Computed formation energy, density and maximum atomic spin moment of crystals that contain cobalt

The formation energy, density and maximum atomic spin moment given here for 16 crystals that contain cobalt were obtained by calculation, using vdW-DF-C09 as implemented in SIESTA 5.4.2.

```
crystal                    formation energy (eV/atom)  density (g/cm³)  max. spin moment of an atom (μB)
SrCoO3 (cubic perovskite)                     -2.1717             5.97                             1.778
CaCo2O6 (P-31m)                               -1.5648             4.22                             1.107
LaCo2P2 (I4/mmm)                              -1.0412             6.81                             0.474
SrCo2P2 (I4/mmm)                              -0.9200             5.58                             0.317
CdCoO2 (Pmmm)                                 -0.8486             7.45                             2.435
LaCoNiGe2 (P4/mmm)                            -0.6345             7.88                             0.470
LaCoNiGe2 (P4/nmm)                            -0.6301             7.87                             0.471
MnAlCo2 (Heusler)                             -0.3528             7.37                             2.508
CoPt (P4/mmm)                                 -0.0654            16.23                             1.792
Fe3Co (P4/mmm)                                -0.0198             8.47                             2.539
CoPt (R-3m)                                   -0.0064            16.06                             1.823
Co2NiRh (Pmm2)                                 0.0390            10.15                             1.762
Co2NiPd (Pmm2)                                 0.0804            10.08                             1.765
CoPt (CsCl type)                               0.1184            15.91                             1.882
CoCu3 (P4/mmm)                                 0.1840             9.23                             1.334
Co2NiAg (Pmm2)                                 0.3373             9.72                             1.657
```

In most cases, a crystal whose density is higher also has a formation energy that is higher, although there are exceptions. Compare CoPt (P4/mmm) with CoCu3. Although CoPt (P4/mmm) has the higher density (16.23 g/cm³, against 9.23 g/cm³ for CoCu3), its formation energy of -0.0654 eV/atom is lower than the 0.1840 eV/atom of CoCu3. Another case is CoPt (R-3m), whose density of 16.06 g/cm³ is higher than the 9.72 g/cm³ of Co2NiAg, while its formation energy, -0.0064 eV/atom, is lower than the 0.3373 eV/atom of Co2NiAg. Averaged over the 3 crystals that contain oxygen, the formation energy is -1.5284 eV/atom. For the remaining crystals the mean is -0.2239 eV/atom. The highest formation energy in the table belongs to Co2NiAg, at 0.3373 eV/atom. The lowest belongs to SrCoO3, at -2.1717 eV/atom.